Calculated degree of spin polarisation near the Fermi level and net spin moment per atom for crystals of two elements

We have now calculated the degree of spin polarisation near the Fermi level and net spin moment per atom for 11 crystals of two elements, using PBEsol in FLEUR MaX-R8.1, and the results are collected in the table. The mean atomic mass in the table follows from the formula alone, so no calculation was needed for it.

```
crystal,structure,degree of spin polarisation (%),net moment per atom (μB),mean atomic mass (u)
CoNi2,CdI2 type,73,1.0,58.77
MnAs,Pnma,41,0.8,64.93
Co3Ni,P6_3/mmc,51,1.4,58.87
FeNi3,Pmmm,66,1.1,57.98
Mn3As,Pm-3n,48,0.8,59.93
VO2,I4_1/amd,95,0.3,27.65
FeCo,Cmme,57,2.1,57.39
MnRu3,R-3m,13,0.9,89.54
Co3Mo,P6_3/mmc,0,0.2,68.19
CoCl3,ReO3 type,79,0.6,41.32
MnCu3,Pmmm,48,0.9,61.39
```

None of the other crystals reaches the degree of spin polarisation near the Fermi level of VO2, which is 95 %, and none goes below that of Co3Mo, which is 0 %. Where the mean atomic mass is higher, the degree of spin polarisation near the Fermi level is usually lower. CoNi2 and FeCo go against this. The mean atomic mass of CoNi2 is higher (58.77 u versus 57.39 u), but its degree of spin polarisation near the Fermi level, 73 %, is higher than the 57 % of FeCo.